## Computed effective electron mass and minimum direct gap for crystals of four elements

The following table presents calculated values of the effective electron mass and minimum direct gap for 12 crystals of four elements. The calculations were performed in GPAW 26.7.0 with PW91. The calculations were performed on crystal structures that had first been relaxed with r2SCAN. It should be kept in mind that the mean atomic mass follows from the formula and is therefore not an outcome of the calculations.

\begin{tabular}{lrrr}
\hline
crystal & electron mass (mₑ) & mean atomic mass (u) & minimum direct gap (eV) \\
\hline
Cd4TeSeS2 (Cm) & 0.074 & 90.0 & 0.40 \\
MgZnSi2As4 (I-4) & 0.096 & 55.7 & 1.13 \\
Zn4TeSeS2 (Cm) & 0.130 & 66.5 & 0.91 \\
CaMg2CdTe4 (Cm) & 0.184 & 88.9 & 1.78 \\
CaMg2CdSe4 (Cm) & 0.194 & 64.6 & 1.97 \\
Cd2PbTe2Se (Imm2) & 0.350 & 127.7 & 1.11 \\
Na2YAgBr6 (Fm-3m) & 0.368 & 72.2 & 3.04 \\
Y2ScInN4 (Cm) & 0.382 & 49.2 & 1.35 \\
BaHf2PbO6 (I4mm) & 0.430 & 79.8 & 3.73 \\
TiSn2Pb3O9 (Pm) & 0.434 & 70.1 & 2.04 \\
BaCaHf2O6 (I4mm) & 0.591 & 63.0 & 3.69 \\
Cs2SrV4O12 (P4/mmm) & 2.287 & 39.4 & 2.60 \\
\hline
\end{tabular}

As a general tendency, rather than a rule, the crystals with a larger effective electron mass are also those with a larger minimum direct gap. Compared with BaHf2PbO6, Cs2SrV4O12 has the larger effective electron mass (2.287 mₑ against 0.430 mₑ) and nevertheless the smaller minimum direct gap (2.60 eV against 3.73 eV), contrary to the tendency. Separating the 4 crystals that contain oxygen from the remainder gives mean values of the effective electron mass of 0.935 mₑ and 0.222 mₑ, respectively.